**Computed band gap, surface energy and ionisation energy of selected films with (100) faces**

Listed are 6 films with (100) faces together with their band gap, surface energy and ionisation energy. The values were calculated in Quantum ESPRESSO with PBE.

| crystal | crystal structure | film | band gap (eV) | surface energy (J/m²) | ionisation energy (eV) |
|---|---|---|---|---|---|
| MgH2(100) | rutile | 9.0 Å | 3.455 | 0.544 | 6.1 |
| CaH2(100) | Pnma | 8.9 Å | 3.166 | 0.540 | 5.4 |
| Sr2ZrTiO6(100) | I4/m | 11.4 Å | 2.968 | 0.923 | 6.0 |
| AlGa4P5(100) | Imm2 | 3.9 Å | 2.005 | 0.607 | 5.7 |
| LaSbSe2O(100) | P4/nmm | 8.1 Å | 0.849 | 0.349 | 5.0 |
| CdHg4Te5(100) | I-4m2 | 7.1 Å | 0.748 | 0.156 | 5.0 |

Of all entries, the band gap is largest for MgH2(100) and smallest for CdHg4Te5(100), the values being 3.455 eV and 0.748 eV respectively. In general, a larger band gap goes together with a higher ionisation energy in this set, although the relation is not strict. An exception is CaH2(100) compared with Sr2ZrTiO6(100): its band gap is larger, 3.166 eV against 2.968 eV, yet its ionisation energy, 5.4 eV, is lower than the 6.0 eV of Sr2ZrTiO6(100).